Minimum direct gap and effective electron mass for a set of crystals that contain nitrogen

Calculated minimum direct gap and effective electron mass are tabulated for 11 crystals that contain nitrogen. Calculations were done with LDA in Elk 10.4.9. The crystal structures had been relaxed with a different method, PBEsol, before these calculations. No calculation was needed for the mean atomic mass, which follows directly from the formula.

| crystal | minimum direct gap (eV) | mean atomic mass (u) | electron mass (mₑ) |
|---|---|---|---|
| YIn4N5 (R-3m) | 0.547 | 61.8 | 0.1 |
| Ca3SbN (Pm-3m) | 0.317 | 51.2 | 0.1 |
| NaHfCuN2 (P-4m2) | 0.917 | 58.6 | 0.3 |
| YSc2GaN4 (C2/m) | 1.071 | 38.1 | 0.3 |
| AlN (wurtzite) | 4.200 | 20.5 | 0.3 |
| MgGeN2 (R-3m) | 2.711 | 31.2 | 0.4 |
| AlBN2 (P-4m2) | 2.966 | 16.5 | 0.4 |
| AlBN2 (P3m1) | 5.130 | 16.5 | 0.5 |
| ScInN2 (R-3m) | 2.545 | 46.9 | 0.7 |
| InB3N4 (P-43m) | 3.377 | 25.4 | 0.9 |
| HfNF (half-Heusler) | 4.083 | 70.5 | 1.0 |

Where the effective electron mass is larger, the minimum direct gap is usually larger as well. The trend is not followed by ScInN2 and AlN. The effective electron mass of ScInN2 is larger (0.7 mₑ, against 0.3 mₑ for AlN), while the minimum direct gap of ScInN2, at 2.545 eV, is smaller than the 4.200 eV of AlN.

Averaged over the 3 crystals that contain aluminium, the minimum direct gap is 4.099 eV. Over the remaining crystals it is 1.946 eV. The minimum direct gap ranges from 0.317 eV for Ca3SbN to 5.130 eV for AlBN2 (P3m1).